## Calculated density, lattice parameter b and lattice parameter a for crystals of space group Pmc2_1 that contain palladium

This table holds calculated density, lattice parameter b and lattice parameter a for 12 crystals of space group Pmc2_1 that contain palladium. The calculations used r2SCAN and were run in VASP.

| crystal | density (g/cm³) | b (Å) | a (Å) |
|---|---|---|---|
| PdRuGe2 | 9.5 | 6.53 | 3.24 |
| CoPdSi2 | 7.1 | 6.02 | 3.25 |
| NiPdSi2 | 6.9 | 5.89 | 3.38 |
| NiPdSiGe | 7.9 | 5.97 | 3.41 |
| CoPdGe2 | 8.9 | 6.17 | 3.45 |
| PdIrSi2 | 10.1 | 6.11 | 3.48 |
| NiPdGe2 | 8.8 | 6.07 | 3.50 |
| PdPtSi2 | 9.9 | 6.05 | 3.54 |
| PdPtSiGe | 10.7 | 6.14 | 3.59 |
| PdIrGe2 | 11.6 | 6.26 | 3.64 |
| PdPtGe2 | 11.4 | 6.20 | 3.65 |
| ScTaGa2Pd2 | 9.7 | 7.67 | 4.10 |

The density and the lattice parameter a tend to move together in this set: crystals with a higher density usually have a larger lattice parameter a. An exception to this is PdRuGe2. Its density (9.5 g/cm³) is higher than that of NiPdSiGe (7.9 g/cm³), yet its lattice parameter a (3.24 Å) is smaller than the 3.41 Å of NiPdSiGe.